We calculated the formation energy and lattice parameter a of 11 crystals of space group Pm-3n using PBEsol as implemented in CP2K 2026.2, and the results are collected in the following table.

| crystal | formation energy (eV/atom) | a (Å) |
|---|---|---|
| Re3Si | 0.217 | 4.83 |
| VGe3 | 0.173 | 5.09 |
| Cr3Pt | -0.022 | 4.62 |
| Nb3Sn | -0.124 | 5.30 |
| GaMo3 | -0.178 | 4.92 |
| AlMo3 | -0.218 | 4.93 |
| Ta3Si | -0.316 | 5.08 |
| V3Pt | -0.482 | 4.76 |
| V3Ir | -0.507 | 4.73 |
| V3Si | -0.514 | 4.66 |
| Ti3Pt | -0.710 | 4.99 |

The data do not reveal a clear dependence of the lattice parameter a on the formation energy. The lattice parameter a ranges from 4.62 Å for Cr3Pt to 5.30 Å for Nb3Sn.